For 9 crystals of space group P6/mmm, the minimum optical phonon frequency, maximum zone-centre phonon frequency without LO shift and formation energy given here come from MACE-MPA-0 calculations run in MACE.

| crystal | min. optical phonon at Γ (cm⁻¹) | max. phonon at Γ, no LO shift (cm⁻¹) | formation energy (eV/atom) |
|---|---|---|---|
| ThAu2 | 49 | 130.84 | -0.717 |
| LaCu2 | 107 | 170.94 | -0.224 |
| YGa5 | -59 | 199.91 | -0.183 |
| CoNiSn2 | 64 | 253.53 | -0.168 |
| MgGa6Ir6 | -79 | 267.32 | -0.274 |
| TaCo6Ge6 | -65 | 339.37 | -0.192 |
| ZrRu6Si6 | -174 | 382.24 | -0.430 |
| TaB2 | 387 | 739.62 | -0.673 |
| MoB2 | 332 | 768.30 | -0.292 |

No clear link between maximum zone-centre phonon frequency without LO shift and formation energy appears among these crystals. The formation energies span -0.717 eV/atom (ThAu2) to -0.168 eV/atom (CoNiSn2). The table reports imaginary phonon frequencies as negative numbers. Any negative entry marks the structure as unstable in its current form.